Films with (001) faces compared by minimum direct gap and surface energy

Each row is one of 20 films with (001) faces, with its calculated minimum direct gap and surface energy. The method was PBEsol, and the program was Quantum ESPRESSO.

```json
[
  {"crystal": "NaIO4(001)", "crystal structure": "I4_1/a", "film": "11.7 Å", "minimum direct gap (eV)": 2.04, "surface energy (J/m²)": 0.2},
  {"crystal": "NaH(001)", "crystal structure": "rock salt", "film": "21.6 Å", "minimum direct gap (eV)": 3.74, "surface energy (J/m²)": 0.2},
  {"crystal": "PbTe(001)", "crystal structure": "rock salt", "film": "9.6 Å", "minimum direct gap (eV)": 0.75, "surface energy (J/m²)": 0.3},
  {"crystal": "AgF(001)", "crystal structure": "rock salt", "film": "4.9 Å", "minimum direct gap (eV)": 1.24, "surface energy (J/m²)": 0.3},
  {"crystal": "PdPtSe4(001)", "crystal structure": "P2_1/c", "film": "5.9 Å", "minimum direct gap (eV)": 1.09, "surface energy (J/m²)": 0.4},
  {"crystal": "TiGe2O6(001)", "crystal structure": "C2", "film": "17.3 Å", "minimum direct gap (eV)": 4.00, "surface energy (J/m²)": 0.5},
  {"crystal": "Ba2SnO4(001)", "crystal structure": "I4/mmm", "film": "19.9 Å", "minimum direct gap (eV)": 2.60, "surface energy (J/m²)": 0.5},
  {"crystal": "Ba2PbO4(001)", "crystal structure": "I4/mmm", "film": "6.6 Å", "minimum direct gap (eV)": 1.94, "surface energy (J/m²)": 0.6},
  {"crystal": "Na2CdSnS4(001)", "crystal structure": "I-42m", "film": "6.6 Å", "minimum direct gap (eV)": 0.67, "surface energy (J/m²)": 0.7},
  {"crystal": "ScInO3(001)", "crystal structure": "C2/m", "film": "19.7 Å", "minimum direct gap (eV)": 2.91, "surface energy (J/m²)": 0.8},
  {"crystal": "AlPO4(001)", "crystal structure": "P2_1", "film": "13.4 Å", "minimum direct gap (eV)": 4.69, "surface energy (J/m²)": 0.9},
  {"crystal": "Li4HN(001)", "crystal structure": "I4_1/a", "film": "9.8 Å", "minimum direct gap (eV)": 1.23, "surface energy (J/m²)": 0.9},
  {"crystal": "BaLa2HfO6(001)", "crystal structure": "P2_1/c", "film": "13.1 Å", "minimum direct gap (eV)": 2.96, "surface energy (J/m²)": 1.1},
  {"crystal": "SrZrO3(001)", "crystal structure": "Pnma", "film": "8.6 Å", "minimum direct gap (eV)": 3.57, "surface energy (J/m²)": 1.2},
  {"crystal": "ZrTiO4(001)", "crystal structure": "C2/m", "film": "14.4 Å", "minimum direct gap (eV)": 2.84, "surface energy (J/m²)": 1.3},
  {"crystal": "Mg2ZnO3(001)", "crystal structure": "C2/m", "film": "5.7 Å", "minimum direct gap (eV)": 2.24, "surface energy (J/m²)": 1.4},
  {"crystal": "Al2Ga2GeO8(001)", "crystal structure": "C2/m", "film": "22.9 Å", "minimum direct gap (eV)": 1.52, "surface energy (J/m²)": 1.5},
  {"crystal": "MgZr2O5(001)", "crystal structure": "Cmcm", "film": "15.6 Å", "minimum direct gap (eV)": 3.96, "surface energy (J/m²)": 1.6},
  {"crystal": "Al4SiO8(001)", "crystal structure": "C2/m", "film": "7.4 Å", "minimum direct gap (eV)": 2.45, "surface energy (J/m²)": 1.7},
  {"crystal": "Zr2N2O(001)", "crystal structure": "Pnma", "film": "16.8 Å", "minimum direct gap (eV)": 0.94, "surface energy (J/m²)": 2.2}
]
```

TiGe2O6(001) and MgZr2O5(001) have nearly the same minimum direct gap, 4.00 eV and 3.96 eV. Their surface energy differs clearly, 0.5 J/m² against 1.6 J/m². No clear link between minimum direct gap and surface energy appears here. The mean surface energy is 1.6 J/m² for the 4 crystals that contain zirconium, and 0.8 J/m² for the rest.